The table below lists the formation energy, density and mean nearest-neighbour distance of 10 crystals of space group Cm. All values were calculated with r2SCAN in VASP 6.6.1.

\begin{tabular}{lrrr}
\hline
crystal & formation energy (eV/atom) & density (g/cm³) & mean nearest-neighbour distance (Å) \\
\hline
Si6GeSn3C2 & 0.3851 & 4.59 & 2.1692 \\
Ge4Sn4Te7Se & -0.1513 & 5.95 & 2.8348 \\
Ga2In3Sb5 & -0.2260 & 5.57 & 2.7296 \\
HfTi7Si8 & -0.7963 & 5.09 & 2.4832 \\
AlGaIn2S5O & -0.9967 & 4.33 & 2.2718 \\
Al5InN6 & -1.3760 & 4.13 & 1.9039 \\
MgTiS3 & -1.4617 & 2.79 & 2.3850 \\
V3MoO8 & -2.4524 & 4.55 & 1.8153 \\
Al3GaO6 & -3.0373 & 4.26 & 1.8138 \\
BaMgCl2F2 & -3.2596 & 3.54 & 2.2566 \\
\hline
\end{tabular}

- The density and the formation energy tend to go together in this table: a higher density usually comes with a higher formation energy.
- The trend does not hold for Ga2In3Sb5 and Si6GeSn3C2. The density is 5.57 g/cm³ for Ga2In3Sb5 and 4.59 g/cm³ for Si6GeSn3C2, while the formation energy is -0.2260 eV/atom and 0.3851 eV/atom respectively, so the formation energy of Ga2In3Sb5 is lower.
- Another exception is found for V3MoO8 and Al5InN6. With 4.55 g/cm³, V3MoO8 has a higher density than Al5InN6 with 4.13 g/cm³, while the formation energy of V3MoO8 (-2.4524 eV/atom) is lower than that of Al5InN6 (-1.3760 eV/atom).
- Si6GeSn3C2 has the highest formation energy in the table (0.3851 eV/atom), and BaMgCl2F2 the lowest (-3.2596 eV/atom).
- Of the crystals in the table, 3 contain oxygen. Their mean formation energy is -2.1621 eV/atom, while the others average -0.9837 eV/atom.
- With densities of 4.33 g/cm³ and 4.26 g/cm³, AlGaIn2S5O and Al3GaO6 are hardly different in this respect. Their formation energies, -0.9967 eV/atom and -3.0373 eV/atom, are clearly apart.